Listed below are 10 elemental crystals with their density and volume per atom, all calculated with EAM using LAMMPS.

| crystal | density (g/cm³) | volume per atom (Å³) |
|---|---|---|
| Ti (hcp) | 4.5 | 17.7 |
| V (bcc) | 6.1 | 13.9 |
| Pd (Fd-3m) | 11.4 | 15.5 |
| Pd (Cmcm) | 11.6 | 15.2 |
| Pd (I4/mmm) | 11.7 | 15.1 |
| Ru (Fmm2) | 12.5 | 13.4 |
| Ta (Pm-3n) | 16.4 | 18.3 |
| Ta (P4_2/mnm) | 16.5 | 18.2 |
| Pt (I4/mmm) | 20.8 | 15.6 |
| Pt (P6_3/mmc) | 21.4 | 15.1 |

The largest volume per atom in the table belongs to Ta (Pm-3n), at 18.3 Å³, and the smallest to Ru, at 13.4 Å³. Within this table, the volume per atom cannot be read from the density. We obtain the density by dividing the mean atomic mass by the volume per atom. The mass is given in u and the volume in Å³. The result is multiplied by 1.6605 to give g/cm³.